### Calculated maximum gap near the Fermi level and maximum atomic spin moment of point defects in crystals that contain oxygen

Calculations with PBEsol, performed in CP2K, provide the maximum gap near the Fermi level and maximum atomic spin moment of 6 point defects in crystals that contain oxygen, which are shown in the table. The atomic positions and cell shapes were optimized in advance with another method, PBE.

| crystal | crystal structure | defect | max. gap near the Fermi level (eV) | max. spin moment of an atom (μB) |
|---|---|---|---|---|
| TaNbO5 | Pmm2 | O vacancy (site 2 of 7), cell of 27 atoms | 2.226 | 0.000 |
| WMoO6 | P4mm | W vacancy, cell of 31 atoms | 1.649 | 0.000 |
| AlGa2InO6 | R3 | Cd-doped, cell of 40 atoms | 1.986 | 0.127 |
| ZrHfO4 | C2/m | 16.7% Sb | 2.191 | 0.480 |
| Sr4TaAlO8 | C2/m | 12.5% N | 2.266 | 0.846 |
| Cr2SiO4 | Fddd | Ge-doped, cell of 28 atoms | 1.549 | 3.550 |

For the crystals listed, the maximum gap near the Fermi level and the maximum atomic spin moment appear to vary independently of each other. Of all the entries, Ge-doped Cr2SiO4 shows the smallest maximum gap near the Fermi level and Sr4TaAlO8 with 12.5% N the largest, with values of 1.549 eV and 2.266 eV respectively.